Calculated elastic constant C44, lattice parameter a and elastic constant C11 for crystals with the rock-salt structure that contain phosphorus

Take 6 crystals with the rock-salt structure that contain phosphorus. Their elastic constant C44, lattice parameter a and elastic constant C11 were worked out with SevenNet-l3i5 in SevenNet 0.13.0, and that is what the table shows.

```
crystal  C44 (GPa)   a (Å)  C11 (GPa)
GdP          33.57  5.7276      174.6
YP           40.16  5.6776      180.8
InP          21.08  5.5407      123.9
GaP          28.79  5.1028      177.2
NbP           7.21  5.0803      351.3
AlP          40.65  5.0248      191.9
```

Looking across the table, a larger lattice parameter a tends to come with a lower elastic constant C11. The tendency does not hold for every pair. GdP has the larger lattice parameter a (5.7276 Å against 5.5407 Å for InP), yet its elastic constant C11 of 174.6 GPa is higher than that of InP, at 123.9 GPa.